## Table of densities for crystals of two elements

Below are the densities of 17 crystals of two elements. They were calculated, not measured. The method was PET-MAD-S 1.6, and the program was UPET 0.3.1. Unlike the other columns, the mean atomic mass is fixed by the formula.

```
crystal    structure  density (g/cm³)  mean atomic mass (u)
TiAu4           I4/m           16.283                   167
PtTe            R-3m           11.341                   161
AuSn2         I4/mmm           10.242                   145
YPt             Pnma           10.697                   142
NbW           P2_1/m           13.537                   138
Ag2Te          F-43m            7.904                   114
TaS             Pnma           11.117                   107
InSe       NiAs type            6.309                    97
GeSn              Pm            5.470                    96
MoAs            Pnma            8.671                    85
HfAl2       P6_3/mmc            7.585                    77
SnS         P4_2/mmc            4.749                    75
ScSe        P6_3/mmc            5.060                    62
RuN      zinc blende            8.220                    58
LiBr       rock salt            3.526                    43
NbO2          I4_1/a            5.899                    42
Si2C            Imm2            2.954                    23
```

Where the density is higher, the mean atomic mass is mostly higher too. Compare RuN with GeSn. RuN has the higher density of the two, 8.220 g/cm³ against 5.470 g/cm³. Its mean atomic mass is still lower, 58 u against 96 u. This pair is an exception. Comparison: GeSn against RuN. The mean atomic mass is larger for GeSn. Its volume per atom is also larger, 29.045 Å³ against 11.623 Å³. Density equals mean atomic mass divided by volume per atom. The volume difference is the reason GeSn is less dense. TiAu4 has the highest density of the table, 16.283 g/cm³. Si2C has the lowest, 2.954 g/cm³.